Listed below are 10 crystals that contain cobalt with their maximum atomic spin moment and mean nearest-neighbour distance. These are calculated values, obtained with PBEsol in VASP. The column for mean atomic mass requires no calculation, since it follows from the formula.

| crystal | structure | mean atomic mass (u) | max. spin moment of an atom (μB) | mean nearest-neighbour distance (Å) |
|---|---|---|---|---|
| Co2NiO4 | spinel | 34.4 | 1.228 | 1.90 |
| Mn3Fe2Co3 | R-3m | 56.7 | 2.392 | 2.41 |
| Al2CoNi | P3m1 | 42.9 | 1.765 | 2.42 |
| TiCo4W | Pmma | 77.9 | 0.369 | 2.43 |
| AlCo | NiAs type | 43.0 | 0.584 | 2.46 |
| Co5CuAg2 | P3m1 | 71.7 | 1.654 | 2.48 |
| ZnCoTe2 | P-4m2 | 94.9 | 1.598 | 2.52 |
| Co4PdPt2Ru | P2/m | 104.2 | 1.861 | 2.58 |
| TaCoNiIr | Pmmm | 122.7 | 0.499 | 2.60 |
| ZnCoTe2 | P4/mmm | 94.9 | 1.180 | 2.71 |

I see no clear relation between the maximum atomic spin moment and the mean nearest-neighbour distance in this table. The maximum atomic spin moment ranges from 0.369 μB for TiCo4W to 2.392 μB for Mn3Fe2Co3.